### Mean nearest-neighbour distance and layer spacing for sheets that contain gallium

The data set covers 15 sheets that contain gallium. For each crystal it gives mean nearest-neighbour distance and layer spacing, calculated with PET-MAD-S 1.6+D3(BJ) using UPET.

```
crystal                               form  mean nearest-neighbour distance (Å)  layer spacing (Å)
GaIn3Te4                          3 layers                                2.729             8.7130
GaInTe2         parallel, Te over a hollow                                2.685             8.6214
Ga2In2TeSe3                       2 layers                                2.534             8.4123
GaIn2Se3                          2 layers                                2.517             8.2695
Ga3Te2Se                          2 layers                                2.499             7.5500
GaInSeS                parallel, S over Se                                2.493             8.7401
Ga3TeSe2                          2 layers                                2.475             8.2096
GaSe         turned 180°, Se over a hollow                                2.448             7.9786
Ga2Te2ICl                         4 layers                                2.447             7.6392
GaInS2              turned 180°, S over Ga                                2.433             7.9724
Ga2Se5                            2 layers                                2.417             6.2448
Ga3Se2S                           2 layers                                2.405             7.9142
Ga2SeS                            3 layers                                2.394             7.8582
GaS                               3 layers                                2.328             7.7230
GaInO2                            2 layers                                2.020             6.4818
```

Where the mean nearest-neighbour distance is larger, the layer spacing is usually larger too. Compare Ga3Te2Se with GaInS2. The mean nearest-neighbour distance of Ga3Te2Se, 2.499 Å, is larger than the 2.433 Å of GaInS2. The layer spacing of Ga3Te2Se, 7.5500 Å, is smaller than the 7.9724 Å of GaInS2. This goes against the tendency. Ga2In2TeSe3 and GaInSeS are a further exception. Ga2In2TeSe3 has the larger mean nearest-neighbour distance, at 2.534 Å against 2.493 Å. Its layer spacing is still smaller, at 8.4123 Å against 8.7401 Å. The layer spacing ranges from 6.2448 Å for Ga2Se5 to 8.7401 Å for GaInSeS. GaInS2 and Ga2Se5 are close in mean nearest-neighbour distance (2.433 Å and 2.417 Å). They are far apart in layer spacing (7.9724 Å and 6.2448 Å).